The following table summarises the lattice parameter a, shear modulus, elastic constant C11 and elastic constant C13 of 11 crystals of space group R3m that contain phosphorus, each calculated with PBE+D3(BJ) as implemented in CP2K 2026.2.

```
crystal,a (Å),shear modulus (GPa),C11 (GPa),C13 (GPa)
GaAlP2,3.86,50.69,164.9,43.55
Al4AsP3,3.90,46.71,155.6,42.82
Al2GaInP4,3.94,43.66,147.1,42.00
Al5As3P2,3.95,44.24,145.8,39.39
AlInP2,4.01,38.40,134.3,41.43
GaInAsP,4.09,35.76,118.7,34.21
GaInSbP,4.24,30.24,104.2,29.19
CdSnAsP,4.27,20.33,89.7,27.58
CdSnSbP,4.39,17.80,84.0,20.40
CdSnBiP,4.44,11.52,77.1,17.66
Cd2PCl,4.33,7.69,64.9,16.59
```

Looking down the table, one sees that the elastic constant C11 mostly runs opposite to the lattice parameter a: crystals with a larger lattice parameter a usually have a lower elastic constant C11. CdSnSbP is an exception to this trend: its lattice parameter a is larger than that of Cd2PCl (4.39 Å against 4.33 Å), yet its elastic constant C11 is higher (84.0 GPa against 64.9 GPa). The series CdSnAsP 4.27 Å, CdSnSbP 4.39 Å, CdSnBiP 4.44 Å differs in a single element, taken from successive rows of one group, and the lattice parameter a grows steadily along it. For the 5 crystals that contain aluminium, the mean lattice parameter a comes to 3.93 Å. The other crystals give a mean of 4.29 Å. The lattice parameter a is largest for CdSnBiP (4.44 Å) and smallest for GaAlP2 (3.86 Å).